Table of densities of states near the Fermi level for crystals of four elements

The densities of states near the Fermi level of 13 crystals of four elements are listed below. They were computed with VASP, using r2SCAN. The structures used here come from an earlier relaxation with PBE. The mean atomic mass follows directly from the formula. No calculation is needed for it.

| crystal | structure | DOS within 0.2 eV of the Fermi level (states/eV per atom) | mean atomic mass (u) |
|---|---|---|---|
| CdOs4PbB4 | Cmmm | 0.496 | 112.4 |
| TaNbCoRu5 | Pmm2 | 1.025 | 104.8 |
| CoPtSiGe | Pmn2_1 | 0.218 | 88.7 |
| Hf2TaVSi4 | Pmmm | 0.454 | 87.7 |
| SrHfRu2Si2 | P4mm | 0.618 | 87.4 |
| TiPbAsN | P3m1 | 0.416 | 86.0 |
| HfNbSiC | R3m | 0.672 | 77.9 |
| TaNbCN | R3m | 0.271 | 75.0 |
| HfNbCN | P3m1 | 0.153 | 74.4 |
| MnAlNiSn | F-43m | 0.431 | 64.8 |
| FeCo2SnC | P4/mmm | 0.430 | 60.9 |
| TiAlCoMo | Pmmm | 1.066 | 57.4 |
| TiNbAlC | P-6m2 | 0.342 | 44.9 |

At the top of the range in density of states near the Fermi level stands TiAlCoMo, with 1.066 states/eV per atom. At the bottom stands HfNbCN, with 0.153 states/eV per atom. The mean atomic mass does not follow the density of states near the Fermi level in any clear way in this table.